Computed values: density of states near the Fermi level and maximum shift of a host atom of point defects in crystals that contain nickel

Here we look at 18 point defects in crystals that contain nickel. For each one, the table gives the density of states near the Fermi level and maximum shift of a host atom as calculated with PBEsol using VASP.

```json
[
  {"crystal": "Co2NiSi6", "crystal structure": "P-3m1", "defect": "Si vacancy (next to 4 Co), cell of 35 atoms", "DOS within 0.4 eV of the Fermi level (states/eV per atom)": 0.297, "max. shift of a host atom (Å)": 0.125},
  {"crystal": "CoNi3Si8", "crystal structure": "Pm-3m", "defect": "Ni-on-Si antisite, cell of 24 atoms", "DOS within 0.4 eV of the Fermi level (states/eV per atom)": 0.316, "max. shift of a host atom (Å)": 0.096},
  {"crystal": "TiNiSi4", "crystal structure": "R-3m", "defect": "Si-on-Ti antisite, cell of 24 atoms", "DOS within 0.4 eV of the Fermi level (states/eV per atom)": 0.357, "max. shift of a host atom (Å)": 0.053},
  {"crystal": "Al4NiRhRu2", "crystal structure": "Pmm2", "defect": "Ni-on-Al antisite (next to 6 Al, 2 Rh and 6 Ru), cell of 32 atoms", "DOS within 0.4 eV of the Fermi level (states/eV per atom)": 0.381, "max. shift of a host atom (Å)": 0.038},
  {"crystal": "Hf2TiNiSi8", "crystal structure": "Pm", "defect": "Hf interstitial, cell of 25 atoms", "DOS within 0.4 eV of the Fermi level (states/eV per atom)": 0.386, "max. shift of a host atom (Å)": 1.225},
  {"crystal": "Al2NiRu", "crystal structure": "P4/mmm", "defect": "Ni-on-Al antisite, cell of 32 atoms", "DOS within 0.4 eV of the Fermi level (states/eV per atom)": 0.462, "max. shift of a host atom (Å)": 0.076},
  {"crystal": "AlNi", "crystal structure": "CsCl type", "defect": "Al vacancy, cell of 31 atoms", "DOS within 0.4 eV of the Fermi level (states/eV per atom)": 0.467, "max. shift of a host atom (Å)": 0.030},
  {"crystal": "TiNiSi2", "crystal structure": "P4/mmm", "defect": "Ti vacancy, cell of 31 atoms", "DOS within 0.4 eV of the Fermi level (states/eV per atom)": 0.510, "max. shift of a host atom (Å)": 0.124},
  {"crystal": "Co2NiS4", "crystal structure": "spinel", "defect": "S-on-Ni antisite, cell of 28 atoms", "DOS within 0.4 eV of the Fermi level (states/eV per atom)": 0.538, "max. shift of a host atom (Å)": 0.227},
  {"crystal": "MnNi2Si", "crystal structure": "Heusler", "defect": "Si-on-Ni antisite, cell of 32 atoms", "DOS within 0.4 eV of the Fermi level (states/eV per atom)": 0.652, "max. shift of a host atom (Å)": 0.121},
  {"crystal": "ZrZnNi4", "crystal structure": "F-43m", "defect": "Zr-on-Zn antisite, cell of 24 atoms", "DOS within 0.4 eV of the Fermi level (states/eV per atom)": 0.711, "max. shift of a host atom (Å)": 0.107},
  {"crystal": "TlNi2Se2", "crystal structure": "I4/mmm", "defect": "Se-on-Ni antisite, cell of 25 atoms", "DOS within 0.4 eV of the Fermi level (states/eV per atom)": 0.779, "max. shift of a host atom (Å)": 0.632},
  {"crystal": "NiW", "crystal structure": "P4/mmm", "defect": "Ni vacancy, cell of 31 atoms", "DOS within 0.4 eV of the Fermi level (states/eV per atom)": 0.873, "max. shift of a host atom (Å)": 0.096},
  {"crystal": "Fe3Ni", "crystal structure": "Fm-3m", "defect": "Ni vacancy, cell of 31 atoms", "DOS within 0.4 eV of the Fermi level (states/eV per atom)": 1.086, "max. shift of a host atom (Å)": 0.104},
  {"crystal": "CoNiPt", "crystal structure": "P3m1", "defect": "Co-on-Pt antisite, cell of 27 atoms", "DOS within 0.4 eV of the Fermi level (states/eV per atom)": 1.208, "max. shift of a host atom (Å)": 0.053},
  {"crystal": "TiNi4Mo", "crystal structure": "F-43m", "defect": "Mo-on-Ti antisite, cell of 24 atoms", "DOS within 0.4 eV of the Fermi level (states/eV per atom)": 1.390, "max. shift of a host atom (Å)": 0.131},
  {"crystal": "CoNi3", "crystal structure": "Cu3Au type", "defect": "Ni vacancy, cell of 31 atoms", "DOS within 0.4 eV of the Fermi level (states/eV per atom)": 1.402, "max. shift of a host atom (Å)": 0.042},
  {"crystal": "Ti2Ni", "crystal structure": "antifluorite", "defect": "Ti-on-Ni antisite, cell of 24 atoms", "DOS within 0.4 eV of the Fermi level (states/eV per atom)": 1.561, "max. shift of a host atom (Å)": 0.057}
]
```

It is worth checking whether maximum shift of a host atom and density of states near the Fermi level are related. For these crystals, no clear link can be seen. Among these crystals, the Hf interstitial in Hf2TiNiSi8 has the largest maximum shift of a host atom (1.225 Å). The smallest value, 0.030 Å, is found for the Al vacancy in AlNi.